A table of lattice parameter c, lattice parameter b and volume per atom for crystals of space group Pmc2_1 that contain phosphorus

Here we present lattice parameter c, lattice parameter b and volume per atom for 7 crystals of space group Pmc2_1 that contain phosphorus, all calculated with SevenNet-l3i5 in SevenNet.

| crystal | c (Å) | b (Å) | volume per atom (Å³) |
|---|---|---|---|
| AlInP2 | 6.64 | 7.047 | 23.6 |
| GaAlP2 | 6.38 | 6.730 | 20.9 |
| In2PN | 6.31 | 6.706 | 20.5 |
| AlGaPN | 5.72 | 6.083 | 15.2 |
| Ru2AsP | 5.72 | 6.646 | 14.9 |
| Ru2SiP | 5.61 | 6.376 | 13.7 |
| Fe2SiP | 5.27 | 5.890 | 11.5 |

Among these crystals, AlInP2 has the largest volume per atom (23.6 Å³) and Fe2SiP the smallest (11.5 Å³). The volume per atom and the lattice parameter c broadly rise together: where the volume per atom is larger, the lattice parameter c is mostly larger. The mean volume per atom comes to 19.9 Å³ across the 3 crystals that contain aluminium, and to 15.2 Å³ across the others.